# Lattice parameter a, density and formation energy of crystals of space group Pmmn that contain nitrogen

For 6 crystals of space group Pmmn that contain nitrogen the table gives lattice parameter a, density and formation energy. The numbers were calculated with PET-OMat-S, run in UPET.

<table>
<tr><th>crystal</th><th>a (Å)</th><th>density (g/cm³)</th><th>formation energy (eV/atom)</th></tr>
<tr><td>ScTiN2</td><td>3.080</td><td>4.8</td><td>−1.873</td></tr>
<tr><td>ScAlN2</td><td>3.023</td><td>4.1</td><td>−1.536</td></tr>
<tr><td>ScGaN2</td><td>3.112</td><td>5.5</td><td>−0.975</td></tr>
<tr><td>ScInN2</td><td>3.274</td><td>6.3</td><td>−0.823</td></tr>
<tr><td>ZrSiN2</td><td>2.793</td><td>6.1</td><td>−0.814</td></tr>
<tr><td>GaInN2</td><td>3.519</td><td>6.6</td><td>−0.017</td></tr>
</table>

Crystals with a larger lattice parameter a tend to have a higher density as well, though not in every case. Compare ScTiN2 and ZrSiN2. The lattice parameter a of ScTiN2 is larger (3.080 Å against 2.793 Å), but its density is lower (4.8 g/cm³ against 6.1 g/cm³). The series ScAlN2 3.023 Å, ScGaN2 3.112 Å, ScInN2 3.274 Å shows the lattice parameter a rising at each step down the group.